The following 7 crystals that contain aluminium are listed with their static permittivity, electronic permittivity and volume per atom, as calculated with PBEsol in the program VASP 6.6.1.

| crystal | structure | static relative permittivity | electronic relative permittivity | volume per atom (Å³) |
|---|---|---|---|---|
| Al3NO3 | R-3m | 10.38 | 3.642 | 9.147 |
| GaAl3N4 | P-4m2 | 8.90 | 4.896 | 10.699 |
| Al2GaAsP2 | I-4m2 | 11.69 | 9.563 | 21.144 |
| Sr2VAlO6 | Fm-3m | 39.00 | 6.312 | 10.877 |
| Al2GaAs2P | Cm | 12.21 | 10.127 | 21.978 |
| ScAlGa2S6 | R3 | 24.39 | 9.597 | 18.423 |
| LiAlS2 | I-42d | 6.85 | 4.402 | 19.558 |

- The volume per atom generally follows the electronic permittivity. A higher electronic permittivity usually comes with a larger volume per atom, though not in every case.
- One counterexample is Sr2VAlO6, whose electronic permittivity of 6.312 is higher than that of LiAlS2 (4.402), although its volume per atom, 10.877 Å³, is smaller than the 19.558 Å³ of LiAlS2.
- A mean volume per atom of 18.061 Å³ is found for the 4 crystals that contain gallium, against 13.194 Å³ for all other entries.
- The largest volume per atom in the table belongs to Al2GaAs2P (21.978 Å³), the smallest to Al3NO3 (9.147 Å³).

Whether every one of these crystals can actually be made is not something these calculations reveal. Some are known only on paper.